We calculated the minimum direct gaps of 8 crystals that contain silicon with PBE0@PBE, using GPAW, and list them in the following table. Crystal structures were taken from earlier PBE relaxations. Mean atomic masses follow directly from the formulas and are not calculation results.

```
crystal	structure	minimum direct gap (eV)	mean atomic mass (u)
Si3Pb2C5	Cm	2.491	55.87
Hf5SiN8	I-4	3.402	73.76
SiSnC2	P6_3mc	3.901	42.70
CdSiGeSnO7	P1	4.746	40.35
ZnSiO3	Ibam	6.250	28.29
Si3GeO8	P2/m	6.272	23.74
Si3GeO8	Immm	6.279	23.74
ZrSi2O6	C222	7.722	27.04
```

Si3Pb2C5 sits at the bottom of the minimum direct gap range with 2.491 eV, and ZrSi2O6 at the top with 7.722 eV. In most cases, the higher the mean atomic mass, the smaller the minimum direct gap. Compared with Si3GeO8 (P2/m), ZrSi2O6 has a higher mean atomic mass (27.04 u versus 23.74 u) and yet a larger minimum direct gap (7.722 eV versus 6.272 eV). Averaged over the 5 crystals that contain oxygen, the minimum direct gap is 6.254 eV, against 3.265 eV for the rest.